**Estimated Vickers hardness and transverse speed of sound for crystals that contain antimony**

Covered here: 11 crystals that contain antimony, each with its estimated Vickers hardness and transverse speed of sound as calculated by PET-OMAD-S in UPET.

```
crystal,estimated Vickers hardness (GPa),transverse speed of sound (km/s)
In3SbAsP (Imm2),3,2.0
AlGaIn2Sb3As (Cm),3,2.1
Al2InSb3 (Imm2),4,2.2
Ga4Sb3P (Amm2),4,2.3
GaBSb2 (P-4m2),6,2.5
AlGaSbAs (Pm),5,2.6
Al2SbAs (R3m),5,2.8
GaBSbAs (R3m),7,2.9
InB5Sb5As (Cm),8,2.9
Ga4SbPN2 (I-42m),8,3.0
AlB2SbAsP (Cm),9,3.6
```

Sorting by estimated Vickers hardness shows a tendency: the higher the estimated Vickers hardness, the higher the transverse speed of sound, with some departures. For GaBSb2 (estimated Vickers hardness 6 GPa, transverse speed of sound 2.5 km/s) and Al2SbAs (estimated Vickers hardness 5 GPa, transverse speed of sound 2.8 km/s), the tendency fails: the higher estimated Vickers hardness belongs to GaBSb2, yet its transverse speed of sound is lower. Mean transverse speed of sound: 3.0 km/s for the 4 crystals that contain boron, 2.4 km/s for the others.